**Band gap and mean nearest-neighbour distance for crystals that contain aluminium: calculated values**

Below, the band gap and mean nearest-neighbour distance are listed for 12 crystals that contain aluminium. These values were obtained from calculations with revPBE in Quantum ESPRESSO 7.5.

```
crystal,structure,band gap (eV),mean nearest-neighbour distance (Å)
Al2GaN3,P3m1,2.8,1.9192
GaAlP2,P3m1,1.6,2.3921
Ba2TaAlO6,P4/mmm,1.1,2.1521
Al3SbAsP,P3m1,0.6,2.4787
TiAl,R-3m,0.0,2.8796
NbAl,R-3m,0.0,2.9021
Mg2AlPd,F-43m,0.0,2.8188
Nb3AlPtW3,R3,0.0,2.6147
AlPd,CsCl type,0.0,2.6761
AlNi,CsCl type,0.0,2.5199
Li2AlPd,F-43m,0.0,2.6648
TiAlMoC,P-3m1,0.0,2.2854
```

Where the mean nearest-neighbour distance is larger, the band gap is mostly smaller. This does not hold for Al3SbAsP and TiAlMoC. The mean nearest-neighbour distance of Al3SbAsP is larger (2.4787 Å against 2.2854 Å), but its band gap is larger, at 0.6 eV against 0.0 eV. The largest mean nearest-neighbour distance in the table is found for NbAl (2.9021 Å), and the smallest for Al2GaN3 (1.9192 Å). Band gaps calculated with revPBE are usually smaller than measured ones.